This section reports volume per atom, density and band gap of 10 crystals that contain antimony, computed with r2SCAN in the unnamed plane-wave code. The column of mean atomic mass is included for reference and is determined by composition alone. These calculations do not establish whether all of these crystals can be made. Some exist only on paper.

| crystal | volume per atom (Å³) | density (g/cm³) | band gap (eV) | mean atomic mass (u) |
|---|---|---|---|---|
| CsLuAg8Sb4 (C2/m) | 23.7 | 8.3 | 0.000 | 118.4 |
| GeSb2Te4 (I-4m2) | 31.8 | 6.2 | 0.000 | 118.1 |
| NaNi4Sb12 (Im-3) | 23.2 | 7.2 | 0.000 | 101.1 |
| InSbSe4 (Cmmm) | 28.0 | 5.5 | 0.000 | 92.1 |
| Al2In3SbAs4 (Cm) | 27.4 | 5.0 | 0.727 | 82.0 |
| AlGa4Sb4N (R3m) | 25.1 | 5.3 | 0.000 | 80.7 |
| Sb4PIO4 (C2/m) | 18.9 | 6.2 | 0.159 | 70.9 |
| Ba2LaSbO6 (C2/m) | 16.2 | 6.5 | 4.793 | 63.1 |
| Al2Ga2SbP3 (Amm2) | 22.4 | 3.8 | 0.553 | 51.0 |
| K2TaSbO6 (Fm-3m) | 12.5 | 6.3 | 3.358 | 47.7 |

The 3 crystals that contain oxygen have a mean band gap of 2.770 eV. For the others the mean is 0.183 eV. A higher mean atomic mass mostly goes with a smaller band gap in this set. Al2In3SbAs4 and Sb4PIO4 do not follow this tendency. Al2In3SbAs4 has the higher mean atomic mass (82.0 u against 70.9 u), but its band gap (0.727 eV) is larger than that of Sb4PIO4 (0.159 eV).